### Calculated band gap and electron affinity of films that contain selenium

Below are 15 films that contain selenium with their band gap and electron affinity, as calculated in VASP 6.6.1 with PBEsol.

```
crystal	crystal structure	film	band gap (eV)	electron affinity (eV)
Bi2SeO2(100)	I4/mmm	3.9 Å	1.509	3.483
HgSe(10-10)	wurtzite	11.3 Å	0.273	4.993
Tl2BiSbSe4(010)	C2/m	4.2 Å	1.544	3.320
Zn4CdSe5(11-20)	R3m	4.0 Å	2.259	3.537
RbLiSe(100)	P4/nmm	16.0 Å	2.119	1.859
Zn3BeSeS3(11-20)	R3m	3.8 Å	3.111	3.086
TeSe(100)	C2	22.3 Å	0.275	4.838
Cd2Pb3Te4Se(11-20)	R-3m	4.4 Å	1.109	3.875
HfCu2Se3(110)	C2/m	11.2 Å	0.750	4.573
Pb3TeSe2(010)	P2_1/m	6.6 Å	0.480	4.092
Hg4TeSeS2(010)	Cm	4.3 Å	1.241	4.099
MgSe(110)	zinc blende	8.4 Å	2.775	3.549
Pb4SeS3(11-20)	R-3m	4.2 Å	1.681	3.149
CdSe(11-20)	wurtzite	4.3 Å	2.159	3.752
Te2Se(100)	C2	14.4 Å	0.468	4.217
```

Of all crystals in the table, HgSe(10-10) has the largest electron affinity (4.993 eV) and RbLiSe(100) the smallest electron affinity (1.859 eV). On the whole, the band gap and the electron affinity move in opposite directions: a larger band gap tends to come with a smaller electron affinity. The trend breaks for MgSe(110) and Pb4SeS3(11-20). MgSe(110) has a band gap of 2.775 eV and Pb4SeS3(11-20) one of 1.681 eV, yet the electron affinity is 3.549 eV for MgSe(110) and 3.149 eV for Pb4SeS3(11-20), so larger for MgSe(110). The band gap hardly differs between RbLiSe(100) (2.119 eV) and CdSe(11-20) (2.159 eV). The electron affinity does, though: 1.859 eV for RbLiSe(100), 3.752 eV for CdSe(11-20). The 5 crystals that contain tellurium have a mean electron affinity of 4.224 eV, the others one of 3.530 eV.